This table covers 8 crystals of two elements. Its columns give the density, minimum direct gap and mean nearest-neighbour distance. The numbers come from PBE+SOC calculations run in the unnamed plane-wave code.

| crystal | density (g/cm³) | minimum direct gap (eV) | mean nearest-neighbour distance (Å) |
|---|---|---|---|
| AlN (wurtzite) | 3.197 | 4.033 | 1.903 |
| SnO2 (P4_2/mnm) | 6.634 | 0.691 | 2.089 |
| RuAs2 (Pnnm) | 8.090 | 0.776 | 2.465 |
| TlCl (rock salt) | 5.764 | 2.304 | 3.257 |
| TlBr (rock salt) | 6.136 | 2.014 | 3.376 |
| TlI (rock salt) | 6.158 | 1.790 | 3.548 |
| RbAu (CsCl type) | 6.369 | 1.384 | 3.630 |
| CsAu (CsCl type) | 6.591 | 1.409 | 3.779 |

A pattern appears when we sort by minimum direct gap. As the minimum direct gap becomes larger, the density mostly becomes lower. Some crystals may break the pattern. Not every crystal follows this trend. Compare RuAs2 with SnO2. RuAs2 has the larger minimum direct gap of the two, 0.776 eV against 0.691 eV. Yet its density is higher, 8.090 g/cm³ against 6.634 g/cm³. Which crystal has the highest density? The answer is RuAs2, with 8.090 g/cm³. The lowest density is found for AlN, with 3.197 g/cm³.